**Table of Debye temperature, formation energy, Poisson's ratio and shear modulus for crystals that contain phosphorus**

Using VASP 6.6.1 with PBE, we calculated the Debye temperature, formation energy, Poisson's ratio and shear modulus for 12 crystals that contain phosphorus. The table shows what came out.

```
crystal,structure,elastic Debye temperature (K),formation energy (eV/atom),Poisson's ratio,shear modulus (GPa)
InAuP2,P-4m2,216.1,0.057,0.3378,23
InP,WC type,235.4,0.170,0.3483,21
TiMoP2,Imm2,573.2,-0.931,0.2542,105
Al4As3P,Amm2,413.3,-0.517,0.2549,42
Al2AsP,P2_13,454.3,-0.391,0.2351,46
Al4SbAs2P,P-42m,375.4,-0.400,0.2559,38
Al5AsP4,R3m,500.1,-0.596,0.2590,46
AlGa3P4,P-4m2,449.0,-0.472,0.2358,50
Al2Ga3InP6,P3m1,419.9,-0.440,0.2485,45
Al4As3P,P3m1,406.9,-0.511,0.2613,40
Ga4Sb3P,P-43m,273.5,-0.179,0.2375,32
Al4GaP5,I-4m2,511.1,-0.587,0.2543,48
```

The formation energy spans from -0.931 eV/atom for TiMoP2 to 0.170 eV/atom for InP. Crystals with a higher formation energy mostly have a lower Debye temperature. The tendency does not hold everywhere. Compare Al2AsP and Al4As3P (P3m1): the formation energy is -0.391 eV/atom for Al2AsP and -0.511 eV/atom for Al4As3P (P3m1), while the Debye temperature is 454.3 K for Al2AsP and 406.9 K for Al4As3P (P3m1), so the Debye temperature of Al2AsP is higher. AlGa3P4 and Al4As3P (Amm2) are another exception: AlGa3P4 has the higher formation energy (-0.472 eV/atom against -0.517 eV/atom), yet its Debye temperature is higher, at 449.0 K compared with 413.3 K. If we split the table, the 3 crystals that contain indium come to a mean formation energy of -0.071 eV/atom, compared with -0.509 eV/atom for the others.